### Minimum direct gaps across crystals that contain phosphorus

I ran HSE06 calculations in VASP for 11 crystals that contain phosphorus. The table gives their minimum direct gaps. Before these calculations, the structures were relaxed with r2SCAN. The mean atomic mass column comes straight from the formula, not from any calculation.

```json
[
  {"crystal": "OsP2", "structure": "Pnnm", "minimum direct gap (eV)": 1.884, "mean atomic mass (u)": 84.1},
  {"crystal": "ScPdP", "structure": "half-Heusler", "minimum direct gap (eV)": 1.468, "mean atomic mass (u)": 60.8},
  {"crystal": "B6Sb5P", "structure": "P31m", "minimum direct gap (eV)": 1.669, "mean atomic mass (u)": 58.7},
  {"crystal": "AlGa5As2P4", "structure": "P3m1", "minimum direct gap (eV)": 1.688, "mean atomic mass (u)": 54.1},
  {"crystal": "CsMg4P3", "structure": "P4/mmm", "minimum direct gap (eV)": 2.188, "mean atomic mass (u)": 40.4},
  {"crystal": "AlGa3PN3", "structure": "Cm", "minimum direct gap (eV)": 1.009, "mean atomic mass (u)": 38.6},
  {"crystal": "Al5GaP6", "structure": "P-4m2", "minimum direct gap (eV)": 2.290, "mean atomic mass (u)": 32.5},
  {"crystal": "AlP", "structure": "zinc blende", "minimum direct gap (eV)": 4.181, "mean atomic mass (u)": 29.0},
  {"crystal": "MgSiP2", "structure": "P3m1", "minimum direct gap (eV)": 0.391, "mean atomic mass (u)": 28.6},
  {"crystal": "VPO5", "structure": "C2/c", "minimum direct gap (eV)": 2.331, "mean atomic mass (u)": 23.1},
  {"crystal": "B3P2N", "structure": "Cmc2_1", "minimum direct gap (eV)": 1.750, "mean atomic mass (u)": 18.1}
]
```

There is no clear link between mean atomic mass and minimum direct gap among these crystals. The minimum direct gap of AlP is the largest here, 4.181 eV. The minimum direct gap of MgSiP2 is the smallest, 0.391 eV. The mean atomic mass hardly differs between AlP and MgSiP2 (29.0 u and 28.6 u). The minimum direct gap does: 4.181 eV for AlP, 0.391 eV for MgSiP2.